# Worked example: elastic constant C13, mean nearest-neighbour distance and longitudinal speed of sound for crystals that contain silicon

The table lists 8 crystals that contain silicon together with their elastic constant C13, mean nearest-neighbour distance and longitudinal speed of sound. All values were calculated with PBEsol in SIESTA 5.4.2.

<table>
<tr><th>crystal</th><th>structure</th><th>C13 (GPa)</th><th>mean nearest-neighbour distance (Å)</th><th>longitudinal speed of sound (km/s)</th></tr>
<tr><td>BaMgSi</td><td>P4/nmm</td><td>24</td><td>3.0171</td><td>4.37</td></tr>
<tr><td>Si5Pb</td><td>P3m1</td><td>39</td><td>2.4058</td><td>5.35</td></tr>
<tr><td>SrMgSi</td><td>P4/nmm</td><td>28</td><td>2.9644</td><td>5.41</td></tr>
<tr><td>CaCuSi</td><td>P-62m</td><td>55</td><td>2.6920</td><td>5.81</td></tr>
<tr><td>LiCuSi</td><td>P-62m</td><td>48</td><td>2.4516</td><td>5.82</td></tr>
<tr><td>SiO2</td><td>P3_221</td><td>23</td><td>1.6277</td><td>5.86</td></tr>
<tr><td>Nb2SiN</td><td>P4/mmm</td><td>91</td><td>2.3801</td><td>7.06</td></tr>
<tr><td>MgSiP2</td><td>I-42d</td><td>64</td><td>2.3345</td><td>7.16</td></tr>
</table>

The longitudinal speed of sound ranges from 4.37 km/s for BaMgSi to 7.16 km/s for MgSiP2. So MgSiP2 has the highest value, and BaMgSi has the lowest. Next we compare the longitudinal speed of sound with the mean nearest-neighbour distance. Crystals with a higher longitudinal speed of sound mostly have a smaller mean nearest-neighbour distance.

CaCuSi and Si5Pb run against this tendency. Although CaCuSi has the higher longitudinal speed of sound (5.81 km/s, compared with 5.35 km/s for Si5Pb), its mean nearest-neighbour distance of 2.6920 Å is larger than the 2.4058 Å of Si5Pb. For CaCuSi and SiO2, the longitudinal speed of sound is almost the same, at 5.81 km/s and 5.86 km/s. The mean nearest-neighbour distance is clearly different. It is 2.6920 Å for CaCuSi and 1.6277 Å for SiO2.